Calculations with PBE in SIESTA gave the density of states near the Fermi level and work function of 10 films with (100) faces that contain antimony, which are collected in the table. The structures used were those relaxed previously with PBEsol, a separate method.

| crystal | crystal structure | film | DOS within 0.2 eV of the Fermi level (states/eV per atom) | work function (eV) |
|---|---|---|---|---|
| SrCu2Sb2(100) | P4/nmm | 4.5 Å | 0.40 | 3.7 |
| Ga2Pd4BiSb(100) | – | 7 Å, Bi at the surface | 0.41 | 4.1 |
| LaSbTe(100) | P4/nmm | 10.9 Å | 0.44 | 4.1 |
| GaPd2Sb(100) | – | 7 Å, Sb at the surface | 0.44 | 4.4 |
| Ga2Pd4PbSb(100) | – | 7 Å, Pb at the surface | 0.45 | 4.0 |
| Ga2Pd4SbAs(100) | – | 7 Å, As at the surface | 0.48 | 4.5 |
| InPd2Sb(100) | Pmn2_1 | 5.9 Å | 0.56 | 4.3 |
| GaCoAgSb(100) | Pmn2_1 | 9.4 Å | 0.68 | 4.2 |
| LaScSb(100) | I4/mmm | 9.0 Å | 1.47 | 2.6 |
| La2Sb(100) | I4/mmm | 4.6 Å | 1.66 | 1.7 |

Among these crystals the work function is largest for Ga2Pd4SbAs(100) (4.5 eV) and smallest for La2Sb(100) (1.7 eV). In this table the density of states near the Fermi level and the work function show no clear relation. The 3 crystals that contain lanthanum have a mean work function of 2.8 eV. The others have a mean of 4.2 eV.